## Net spin moment per atom and band gap on the k-point mesh computed for a set of crystals that contain vanadium

The net spin moment per atom and band gap on the k-point mesh given here for 10 crystals that contain vanadium are results of r2SCAN calculations run in VASP 6.6.1. All crystal structures had previously been relaxed using PBE+U. A gap below 0.1 eV counts as zero.

| crystal | net moment per atom (μB) | gap on the k-point mesh (eV) |
|---|---|---|
| BaNb5VO16 (Amm2) | 0.00 | 0.89 |
| VMnAgO4 (Pnma) | 0.00 | 1.79 |
| LiNbV2O8 (Pmmn) | 0.00 | 1.34 |
| Sr3V2ZnO9 (P-3m1) | 0.00 | 1.50 |
| Ba3VRh2O9 (P6_3/mmc) | 0.07 | 0.00 |
| SrV4O10 (P-1) | 0.13 | 0.84 |
| Sr3ScVO6 (C2/c) | 0.18 | 0.54 |
| Ba3Nb2VO9 (P-3m1) | 0.20 | 0.30 |
| V2AgF8 (P2_1/c) | 0.27 | 0.00 |
| VFeSbO6 (P4_2nm) | 0.44 | 0.73 |

A larger band gap on the k-point mesh mostly goes with a smaller net spin moment per atom in this table. VFeSbO6 has a larger band gap on the k-point mesh than Ba3VRh2O9, 0.73 eV against 0.00 eV. Its net spin moment per atom is nevertheless larger, 0.44 μB against 0.07 μB.